Calculated values of mean nearest-neighbour distance, density of states near the Fermi level and band gap for 7 crystals that contain sulfur follow. Method: PBE+D3, program: CP2K. As is usual for PBE+D3, these band gaps are likely smaller than the measured ones.

```
crystal    structure  mean nearest-neighbour distance (Å)  DOS within 0.2 eV of the Fermi level (states/eV per atom)  band gap (eV)
CuPS2           Amm2                                 2.36                                                        0.3           0.00
RbCu4S3       P4/mmm                                 2.47                                                        0.5           0.00
BaCd2S3         Cmmm                                 2.66                                                        0.1           0.00
LuS        NiAs type                                 2.70                                                        0.6           0.00
GaIn2SeS3       P3m1                                 2.50                                                        0.4           0.00
CuBiS2          Amm2                                 2.50                                                        0.2           0.00
CaCd2S3         Cmmm                                 2.61                                                        0.2           0.00
```

The mean nearest-neighbour distance ranges from 2.36 Å for CuPS2 to 2.70 Å for LuS. In this set, mean nearest-neighbour distance shows no clear dependence on density of states near the Fermi level.